The table lists the band gap and volume per atom of 15 crystals that contain oxygen. All values were calculated with PBE in Quantum ESPRESSO.

```
crystal	structure	band gap (eV)	volume per atom (Å³)
ScNbGe2O6	Amm2	3.0	14.0
Ba3PbS2O10	Cm	3.5	18.3
Zn2SO	P-4m2	0.6	15.8
BeSO4	F-43m	6.1	15.2
W2TeO9	Cmmm	0.7	15.2
SrRuO3	cubic perovskite	0.0	12.5
Li6TeO6	R-3	2.7	10.6
CsLiMoO4	I-4	4.4	21.2
Li4WO4	I4/m	0.0	10.5
HfTi2GeO8	P422	0.5	10.1
YNbSi2O8	I-4m2	2.6	11.3
RbKHgO2	I4mm	2.2	24.2
Li4TiO4	Cmcm	4.6	10.2
GeO2	Pa-3	0.8	9.0
Mg3ZnO4	P2_1/m	3.2	9.7
```

For these crystals, the volume per atom cannot be told from the band gap. No clear relation is found.